### Table of mean nearest-neighbour distance and formation energy for crystals of space group C2 that contain nitrogen

For 15 crystals of space group C2 that contain nitrogen, the mean nearest-neighbour distance and formation energy were calculated with PET-MAD-S 1.6 using UPET, and the results are collected below. The mean atomic mass was obtained from the formula of each crystal, not calculated. The calculations say nothing about whether every one of these crystals can be made. Some are purely hypothetical.

<table>
<tr><th>crystal</th><th>mean nearest-neighbour distance (Å)</th><th>formation energy (eV/atom)</th><th>mean atomic mass (u)</th></tr>
<tr><td>NaLi2AgH8N4</td><td>1.3031</td><td>-0.339</td><td>13</td></tr>
<tr><td>Al2B3N5</td><td>1.6375</td><td>-1.220</td><td>16</td></tr>
<tr><td>Mg3ZnSi2Sn2N8</td><td>1.8782</td><td>-0.818</td><td>34</td></tr>
<tr><td>ZrSi2Ge3N8</td><td>1.7755</td><td>-0.681</td><td>34</td></tr>
<tr><td>B5Sb2AsN2</td><td>1.7928</td><td>0.325</td><td>40</td></tr>
<tr><td>YSc2AlIn2N6</td><td>2.1798</td><td>-1.209</td><td>43</td></tr>
<tr><td>Nb2VCN2</td><td>2.1713</td><td>-1.029</td><td>46</td></tr>
<tr><td>Al5Sb2AsN2</td><td>2.1265</td><td>-0.525</td><td>48</td></tr>
<tr><td>HfTiN2</td><td>2.1632</td><td>-1.941</td><td>64</td></tr>
<tr><td>Ga3In2As3N2</td><td>2.1630</td><td>-0.276</td><td>69</td></tr>
<tr><td>Ga5Sb2AsN2</td><td>2.1643</td><td>-0.150</td><td>70</td></tr>
<tr><td>AlIn4As3N2</td><td>2.2225</td><td>-0.303</td><td>74</td></tr>
<tr><td>HfNbN2</td><td>2.1929</td><td>-1.568</td><td>75</td></tr>
<tr><td>In5Sb2AsN2</td><td>2.3617</td><td>-0.053</td><td>92</td></tr>
<tr><td>In4AgAu3I4N4</td><td>2.3078</td><td>0.097</td><td>108</td></tr>
</table>

Crystals with a larger mean nearest-neighbour distance tend to have a higher mean atomic mass as well. Compared with Ga3In2As3N2, YSc2AlIn2N6 has a larger mean nearest-neighbour distance (2.1798 Å versus 2.1630 Å) and yet a lower mean atomic mass (43 u versus 69 u).

Values of mean nearest-neighbour distance range from 1.3031 Å for NaLi2AgH8N4 to 2.3617 Å for In5Sb2AsN2. The mean nearest-neighbour distance increases steadily down the group: B5Sb2AsN2 1.7928 Å, Al5Sb2AsN2 2.1265 Å, Ga5Sb2AsN2 2.1643 Å, In5Sb2AsN2 2.3617 Å.